### Maximum zone-centre phonon frequency without LO shift, volume per atom and shear modulus of crystals of space group C2/m

Let us work through a set of 18 crystals of space group C2/m. Their maximum zone-centre phonon frequency without LO shift, volume per atom and shear modulus were calculated with UPET at the PET-OMat-S+D3(BJ) level and are listed below.

\begin{tabular}{lrrr}
\hline
crystal & max. phonon at Γ, no LO shift (cm⁻¹) & volume per atom (Å³) & shear modulus (GPa) \\
\hline
NbBiI8 & 207.7 & 38.9 & 6.6 \\
Bi4Sb2Te9 & 151.6 & 33.3 & 16.4 \\
RbKLa2Se4 & 166.3 & 32.4 & 20.1 \\
Bi2Sb4Te7Se2 & 168.1 & 31.3 & 16.4 \\
Sb6Te8S & 170.2 & 30.8 & 15.1 \\
Bi2Sb4Te6Se3 & 170.5 & 30.7 & 15.9 \\
TiGeTe6 & 294.1 & 28.2 & 15.4 \\
Sc6Te7Se2 & 263.2 & 27.7 & 21.5 \\
Cd2HgCl6 & 221.7 & 25.5 & 8.3 \\
WMoTe4 & 278.3 & 24.3 & 35.9 \\
Hf2Se3S & 294.1 & 23.7 & 28.1 \\
Mg2ZnCl6 & 344.8 & 21.8 & 14.7 \\
Ag2BiAsS4 & 273.4 & 19.9 & 23.9 \\
NbAsP & 367.3 & 16.9 & 79.5 \\
Y6ScGaN8 & 587.5 & 13.4 & 102.9 \\
Y3Sc4N7 & 625.4 & 12.6 & 137.5 \\
Sc4InN5 & 597.9 & 11.5 & 135.8 \\
ScAl5N6 & 763.4 & 8.7 & 189.8 \\
\hline
\end{tabular}

Now compare shear modulus with volume per atom. On the whole, the crystals with a higher shear modulus are the ones whose volume per atom is smaller. A departure from this is found for RbKLa2Se4 and Cd2HgCl6. Although the shear modulus of RbKLa2Se4 is higher (20.1 GPa versus 8.3 GPa), its volume per atom is larger (32.4 Å³ versus 25.5 Å³). A further exception is found with Bi4Sb2Te9 and Mg2ZnCl6. Of the two, Bi4Sb2Te9 has the higher shear modulus, 16.4 GPa compared with 14.7 GPa for Mg2ZnCl6, but its volume per atom is larger, at 33.3 Å³ against 21.8 Å³. Among the crystals, 4 contain nitrogen. Their shear modulus averages 141.5 GPa, and that of the other crystals averages 22.7 GPa. Reading down the shear modulus column, ScAl5N6 has the highest value at 189.8 GPa, and NbBiI8 has the lowest at 6.6 GPa.